**Mean nearest-neighbour distance, density and minimum direct gap across a set of crystals of three elements**

Calculated with rev-vdW-DF2 in CP2K, the mean nearest-neighbour distance, density and minimum direct gap of 19 crystals of three elements are collected in the table below. Unlike the other columns, the mean atomic mass comes from the formula rather than from the calculations.

| crystal | mean atomic mass (u) | mean nearest-neighbour distance (Å) | density (g/cm³) | minimum direct gap (eV) |
|---|---|---|---|---|
| RbCaAs (P4/nmm) | 66.8 | 3.143 | 3.19 | 1.4 |
| BaIF (P4/nmm) | 94.4 | 3.003 | 5.40 | 3.9 |
| GeSnTe2 (Pmn2_1) | 111.6 | 2.912 | 5.82 | 0.4 |
| ZnCd2Te3 (I-4m2) | 112.2 | 2.782 | 5.48 | 0.6 |
| InAlSb2 (P-4m2) | 96.3 | 2.748 | 4.84 | 0.3 |
| Sc4Te3Se3 (P2/m) | 80.0 | 2.724 | 4.89 | 0.6 |
| ZrSeS (P-3m1) | 67.4 | 2.615 | 4.67 | 1.2 |
| Sr2ZnP2 (I4/mmm) | 60.5 | 2.545 | 3.40 | 0.8 |
| HfTiS4 (P3m1) | 59.1 | 2.487 | 4.70 | 0.5 |
| WMoS4 (Pmma) | 68.0 | 2.410 | 6.31 | 1.5 |
| RbLuO2 (R-3m) | 73.1 | 2.336 | 6.52 | 0.3 |
| Ba2PbO4 (I4/mmm) | 78.0 | 2.295 | 7.10 | 1.6 |
| SrSnO3 (cubic perovskite) | 50.9 | 2.231 | 6.03 | 1.4 |
| PdPtS4 (P2_1/c) | 71.6 | 2.213 | 6.02 | 0.7 |
| Rb2PdF6 (Fm-3m) | 43.5 | 2.190 | 4.10 | 2.2 |
| Na2HgO2 (I4/mmm) | 55.7 | 2.148 | 5.94 | 1.8 |
| ScInN2 (P3m1) | 46.9 | 2.124 | 5.12 | 1.3 |
| ZrHfO4 (Pc) | 55.6 | 2.061 | 8.26 | 4.1 |
| HfSi5N8 (I-4) | 30.8 | 1.765 | 4.83 | 3.5 |

The mean nearest-neighbour distance and the mean atomic mass tend to rise together: crystals with a larger mean nearest-neighbour distance mostly show a higher mean atomic mass. An exception is RbCaAs against Sc4Te3Se3: RbCaAs has the larger mean nearest-neighbour distance of the two (3.143 Å against 2.724 Å), yet its mean atomic mass of 66.8 u is lower than that of Sc4Te3Se3 (80.0 u). Of all entries, RbCaAs shows the largest mean nearest-neighbour distance and HfSi5N8 the smallest, with 3.143 Å and 1.765 Å respectively.